Calculated formation energy and Debye temperature of crystals that contain germanium

For each of 9 crystals that contain germanium, we calculated the formation energy and Debye temperature with SevenNet-l3i5, using SevenNet 0.13.0, and the results are collected in the table below.

```json
[
  {"crystal": "HfSi2Ge2Sn3O16 (C2)", "formation energy (eV/atom)": -2.03, "elastic Debye temperature (K)": 417},
  {"crystal": "HfGe2SnO8 (P2)", "formation energy (eV/atom)": -2.02, "elastic Debye temperature (K)": 523},
  {"crystal": "MgZnGe2O6 (C2/c)", "formation energy (eV/atom)": -1.85, "elastic Debye temperature (K)": 413},
  {"crystal": "ZrV3Si2Ge2 (Pm)", "formation energy (eV/atom)": -0.39, "elastic Debye temperature (K)": 405},
  {"crystal": "MnPtGe (P6_3/mmc)", "formation energy (eV/atom)": -0.34, "elastic Debye temperature (K)": 148},
  {"crystal": "GeSnSe2 (P4/mmm)", "formation energy (eV/atom)": -0.30, "elastic Debye temperature (K)": 252},
  {"crystal": "Zn4Si3GeAs8 (C2)", "formation energy (eV/atom)": -0.16, "elastic Debye temperature (K)": 250},
  {"crystal": "Si3Ge11Sn2 (Pm)", "formation energy (eV/atom)": 0.06, "elastic Debye temperature (K)": 270},
  {"crystal": "Si5GeSn2 (Pm)", "formation energy (eV/atom)": 0.13, "elastic Debye temperature (K)": 327}
]
```

As a rule, though not without exceptions, the crystals whose formation energy is higher have a lower Debye temperature. One exception is worth pointing out: Si5GeSn2 has a higher formation energy than MnPtGe (0.13 eV/atom against -0.34 eV/atom), but its Debye temperature is higher, 327 K compared with 148 K. It helps to split the table in two. Of the crystals, 3 contain oxygen, and their mean Debye temperature is 451 K, whereas the other crystals have a mean of 275 K. The Debye temperature ranges from 148 K for MnPtGe up to 523 K for HfGe2SnO8. Not every crystal in this list is necessarily one that can be made. Calculations of this kind cannot settle that question, and some of the crystals exist only on paper.